Crystals that contain silicon: calculated maximum zone-centre phonon frequency without LO shift and volume per atom

For 7 crystals that contain silicon, the maximum zone-centre phonon frequency without LO shift and volume per atom given below were calculated with WC using GPAW.

\begin{tabular}{lrr}
\hline
crystal & max. phonon at Γ, no LO shift (cm⁻¹) & volume per atom (Å³) \\
\hline
BaSi2 (P4\_332) & 362.66 & 24.913 \\
SiSn (wurtzite) & 344.34 & 26.891 \\
Si5Ge3 (Amm2) & 483.95 & 21.076 \\
Sr2SiO4 (I4/mmm) & 611.31 & 11.966 \\
ZrSiS (P4/nmm) & 361.69 & 16.617 \\
In2Si (antifluorite) & 178.69 & 24.478 \\
Si3C5 (P-43m) & 892.05 & 9.147 \\
\hline
\end{tabular}

Of all entries, SiSn has the largest volume per atom (26.891 Å³) and Si3C5 has the smallest (9.147 Å³). Comparing any two crystals, the one with the larger volume per atom usually has the lower maximum zone-centre phonon frequency without LO shift. BaSi2 and ZrSiS go against this tendency: BaSi2 has the larger volume per atom (24.913 Å³ against 16.617 Å³), yet its maximum zone-centre phonon frequency without LO shift, 362.66 cm⁻¹, is higher than that of ZrSiS, 361.69 cm⁻¹.